# Maximum shift of a host atom and maximum atomic spin moment for titanium vacancies

Below are 8 titanium vacancies with their maximum shift of a host atom and maximum atomic spin moment. All values come from PBEsol calculations run in Quantum ESPRESSO.

\begin{tabular}{lrrrr}
\hline
crystal & crystal structure & defect & max. shift of a host atom (Å) & max. spin moment of an atom (μB) \\
\hline
TiO2 & Fd-3m & Ti vacancy, cell of 23 atoms & 0.0 & 0.69 \\
LiTi2InO6 & R3 & Ti vacancy (site 1 of 2), cell of 39 atoms & 0.5 & 0.57 \\
MgTiO3 & C2/m & Ti vacancy, cell of 29 atoms & 0.7 & 0.96 \\
Rb4TiSe4 & P-43m & Ti vacancy, cell of 35 atoms & 0.7 & 0.52 \\
Ti2Ni & antifluorite & Ti vacancy, cell of 23 atoms & 0.2 & 0.02 \\
BaTi2Sb2S & P4/mmm & Ti vacancy, cell of 23 atoms & 0.1 & 0.64 \\
SrTiO3 & cubic perovskite & Ti vacancy, cell of 34 atoms & 0.2 & 0.29 \\
TiVO4 & Cmmm & Ti vacancy, cell of 23 atoms & 0.2 & 0.00 \\
\hline
\end{tabular}

The maximum shift of a host atom varies without a clear pattern when the crystals are ordered by maximum atomic spin moment.